### Computed minimum direct gap and ionisation energy of films that contain aluminium

The table lists 17 films that contain aluminium. For each, it gives the minimum direct gap and ionisation energy. The values were calculated with HSEsol in VASP 6.6.1. The geometries came from an earlier relaxation with PBE.

| crystal | crystal structure | film | minimum direct gap (eV) | ionisation energy (eV) |
|---|---|---|---|---|
| ScAlN2(110) | P4/mmm | 6.5 Å | 2.27 | 4.351 |
| Al2CS(11-20) | R3m | 10.4 Å | 1.70 | 5.306 |
| Al2SbAs(100) | P-4m2 | 19.1 Å | 1.76 | 5.384 |
| AlGaSbAs(11-20) | P3m1 | 8.4 Å | 2.02 | 5.448 |
| Al5SbAs3P(010) | Imm2 | 8.2 Å | 1.84 | 5.497 |
| AlInCu2O4(11-20) | P-3m1 | 7.8 Å | 1.51 | 5.529 |
| AlGa2As3(100) | I-4m2 | 10.2 Å | 1.86 | 5.548 |
| Al2InAs3(010) | Imm2 | 12.4 Å | 1.89 | 5.614 |
| Al3InSb2P2(010) | Cm | 10.6 Å | 1.59 | 5.632 |
| AlB2P3(11-20) | P3m1 | 8.5 Å | 1.48 | 5.641 |
| GaAlAs2(11-20) | R3m | 6.1 Å | 1.07 | 5.662 |
| AlAs(110) | zinc blende | 6.1 Å | 1.18 | 5.861 |
| Al2AsP(11-20) | R3m | 6.0 Å | 0.95 | 5.935 |
| Al5As3P2(11-20) | R3m | 8.0 Å | 2.15 | 6.000 |
| LaAlCu2O4(11-20) | – | 8 Å, Al at the surface | 3.53 | 6.357 |
| AlCuS2(110) | I-42d | 7.6 Å | 3.11 | 6.484 |
| Al2O3(0001) | R-3c | 6.6 Å | 6.56 | 8.264 |

- Ionisation energy and minimum direct gap showed no clear relation in this table.
- Of all the crystals, Al2O3(0001) reached the highest ionisation energy: 8.264 eV. ScAlN2(110) had the lowest ionisation energy: 4.351 eV.
- The mean ionisation energy was 6.717 eV for the 3 crystals that contain oxygen. It was 5.597 eV for all other crystals.